# Elastic constant C11, elastic constant C33 and bulk modulus in a set of crystals that contain gallium

For 7 crystals that contain gallium, I calculated elastic constant C11, elastic constant C33 and bulk modulus with PET-MAD-S 1.6 in UPET 0.3.1, and the table collects them. Mean atomic masses are taken from the formulas rather than calculated.

```
crystal            C11 (GPa)  C33 (GPa)  mean atomic mass (u)  bulk modulus (GPa)
ScAlGaN3 (P3m1)       484.64        534                  30.6              237.01
AlGa3In2N6 (P3m1)     293.79        345                  45.8              173.44
Ga2InN3 (I4/mmm)      420.96        315                  49.4              219.27
AlGaSbP (R3m)         111.45        131                  62.4               62.47
Ga3Pt2Sn (R3m)        127.66        118                 119.7              101.93
SrAl2GaSi (P-3m1)      98.84         93                  47.9               54.30
KNaGa3 (I4/mmm)        81.18         43                  54.3               30.68
```

Without exception, elastic constant C11 and bulk modulus put the crystals in the same order. For the 3 entries that contain nitrogen, the mean bulk modulus comes to 209.91 GPa. The remaining crystals average 62.34 GPa.